# Crystals that contain scandium: longitudinal speed of sound and Debye temperature

Here 6 crystals that contain scandium are set side by side by their longitudinal speed of sound and Debye temperature. Every value was computed with SevenNet-0+D3(BJ) using SevenNet.

```
crystal            longitudinal speed of sound (km/s)  elastic Debye temperature (K)
ScNbAs2 (P-6m2)                                  4.94                         281.51
ScGaCu2O4 (P-3m1)                                5.91                         383.16
ScIn3O6 (P-3m1)                                  6.04                         396.93
ScInSiGeO7 (P1)                                  6.77                         488.09
Y6ScInN8 (R-3m)                                  6.69                         512.05
YScAlN3 (P3m1)                                   8.37                         651.31
```

Broadly speaking, a higher longitudinal speed of sound goes hand in hand with a higher Debye temperature in this table. Not every crystal follows suit. Although ScInSiGeO7 exceeds Y6ScInN8 in longitudinal speed of sound, with 6.77 km/s against 6.69 km/s, its Debye temperature of 488.09 K is lower than that of Y6ScInN8, which is 512.05 K.